## Crystals that contain cadmium: elastic constant C33, Debye temperature and mean nearest-neighbour distance

Calculations with PBEsol, run in VASP 6.6.1, provide the elastic constant C33, Debye temperature and mean nearest-neighbour distance of the 15 crystals that contain cadmium listed below.

\begin{tabular}{lrrr}
\hline
crystal & C33 (GPa) & elastic Debye temperature (K) & mean nearest-neighbour distance (Å) \\
\hline
MgZnCd2Te4 (P3m1) & 75 & 172.4 & 2.7377 \\
Cd5HgTe4Se2 (P3m1) & 72 & 156.4 & 2.7268 \\
Mg2ZnCdS4 (R-3m) & 149 & 409.3 & 2.5821 \\
CdPbP2 (P-4m2) & 76 & 220.7 & 2.5613 \\
Cd2SeS (R3m) & 90 & 198.8 & 2.5534 \\
AlCd2AgSe4 (I-42m) & 67 & 199.5 & 2.4898 \\
GaInCdSe4 (I-4) & 48 & 204.2 & 2.4830 \\
In2CdS4 (I-4) & 44 & 215.6 & 2.4816 \\
Ca2CdSe2F2 (P-4m2) & 96 & 307.1 & 2.4659 \\
Zn3CdSeS3 (P3m1) & 131 & 283.7 & 2.3510 \\
CdSiP2 (I-42d) & 109 & 382.4 & 2.3264 \\
MgCdO2 (P4/mmm) & 241 & 501.6 & 2.2624 \\
YInCd2O5 (P6\_3/mmc) & 185 & 316.8 & 2.1654 \\
ZnCdO2 (I4\_1/amd) & 261 & 396.4 & 2.0952 \\
CdP2O6 (P-31m) & 221 & 651.2 & 1.7740 \\
\hline
\end{tabular}

As a rule, those crystals whose Debye temperature is higher also have an elastic constant C33 that is higher. Not every crystal fits. In2CdS4 has a higher Debye temperature than MgZnCd2Te4 (215.6 K against 172.4 K), but a lower elastic constant C33 (44 GPa against 75 GPa). Calculations of this kind do not show whether all of these crystals can be made, and some of them exist only on paper.